# Crystals of space group R3, minimum direct gap, density, effective hole mass and mean nearest-neighbour distance

We calculated minimum direct gap, density, effective hole mass and mean nearest-neighbour distance for 17 crystals of space group R3 with PBE, running VASP. The values follow.

\begin{tabular}{lrrrr}
\hline
crystal & minimum direct gap (eV) & density (g/cm³) & hole mass (mₑ) & mean nearest-neighbour distance (Å) \\
\hline
Ga2InN3 & 0.69 & 6.241 & 0.2 & 1.9990 \\
In6AsP5 & 0.32 & 4.719 & 0.1 & 2.5861 \\
AlGa2As3 & 0.50 & 4.570 & 0.1 & 2.4834 \\
Al6AsP5 & 2.22 & 2.547 & 0.4 & 2.3895 \\
LaSc2AlO6 & 4.30 & 4.758 & 2.2 & 2.0323 \\
Ga6AsP5 & 1.15 & 4.214 & 0.2 & 2.3887 \\
Li2TiMoO6 & 2.75 & 4.065 & 2.1 & 1.8702 \\
ZrSi5C6 & 1.91 & 3.709 & 1.1 & 1.9105 \\
La2LuAlO6 & 4.24 & 6.741 & 1.7 & 2.0831 \\
ZrTiZn2O6 & 3.29 & 5.348 & 1.7 & 1.9810 \\
Na2TaNbS6 & 1.04 & 3.892 & 0.9 & 2.4057 \\
ZrAg2WS6 & 0.65 & 5.437 & 0.8 & 2.3915 \\
LuAl2BiO6 & 3.07 & 8.153 & 1.6 & 1.9863 \\
Ti2AgSbO6 & 2.57 & 5.109 & 1.5 & 1.9861 \\
Ta2PbO6 & 3.19 & 8.720 & 2.4 & 2.0370 \\
MgTi2CdO6 & 3.29 & 4.818 & 1.5 & 1.9411 \\
LaTaPb2O6 & 2.45 & 8.527 & 1.4 & 2.1506 \\
\hline
\end{tabular}

For Al6AsP5 0.4 mₑ, Ga6AsP5 0.2 mₑ, In6AsP5 0.1 mₑ, which differ only in one element from the same group, the effective hole mass falls steadily. A larger minimum direct gap tends to go with a larger effective hole mass, though not without exceptions. The tendency fails for MgTi2CdO6 and Li2TiMoO6: minimum direct gap 3.29 eV against 2.75 eV, effective hole mass 1.5 mₑ against 2.1 mₑ. The crystal with the larger minimum direct gap, MgTi2CdO6, has the smaller effective hole mass. Averaged over the 9 crystals that contain oxygen, the effective hole mass is 1.8 mₑ, against 0.5 mₑ for the rest.